**Calculated minimum direct gaps of crystals of four elements**

Using GPAW 26.7.0 at the rSCAN level, we have calculated the minimum direct gaps of 7 crystals of four elements. The results are collected in the table below. Prior to these calculations, all structures were relaxed using LDA. Values of the mean atomic mass are derived from the formula rather than from the calculations.

| crystal | structure | minimum direct gap (eV) | mean atomic mass (u) |
|---|---|---|---|
| ZnCdTeSe | Pmm2 | 1.19 | 96.1 |
| Cs2LiLuCl6 | R-3m | 5.83 | 66.0 |
| HgPbTeS | R3m | 0.60 | 141.9 |
| ScGaIn2O6 | R3 | 3.40 | 44.0 |
| Ga2In4As3P3 | Cm | 0.82 | 76.4 |
| ZnHgTeS | R3m | 0.23 | 106.4 |
| Cs2NaScF6 | Fm-3m | 7.86 | 44.8 |

The mean atomic mass and the minimum direct gap broadly move in opposite directions: where the former is higher, the latter is usually smaller. ZnCdTeSe and Ga2In4As3P3 run counter to this tendency. The mean atomic mass of ZnCdTeSe (96.1 u) exceeds that of Ga2In4As3P3 (76.4 u), whereas the minimum direct gap of ZnCdTeSe (1.19 eV) is larger than that of Ga2In4As3P3 (0.82 eV). Among the 3 crystals that contain tellurium, the mean minimum direct gap is 0.67 eV. The remaining crystals have a mean of 4.48 eV. The mean atomic mass of ScGaIn2O6 (44.0 u) is very close to that of Cs2NaScF6 (44.8 u), whereas their minimum direct gaps are distinctly different, at 3.40 eV and 7.86 eV respectively.